Computed band gap and ionisation energy for a set of single layers

The table below gives the band gap and ionisation energy for 10 single layers. All values were obtained from optB86b-vdW calculations carried out in VASP 6.6.1. Structural relaxation had been carried out separately with PBE before the properties were computed.

```
crystal	band gap (eV)	ionisation energy (eV)
TiSnF8	3.928	10.9
Hf3SeS5	1.062	6.3
HfTiS4	0.458	6.2
Bi2TeSe2	1.069	6.1
MoS2	1.681	6.1
WMo3S8	1.693	6.1
WMoS4	1.716	6.0
SnPS3	1.599	5.9
W3MoS8	1.755	5.9
SiPS3	1.500	5.6
```

Values of the band gap span the interval between 0.458 eV, found for HfTiS4, and 3.928 eV, found for TiSnF8. The ionisation energy and the band gap vary largely independently of one another in the present data.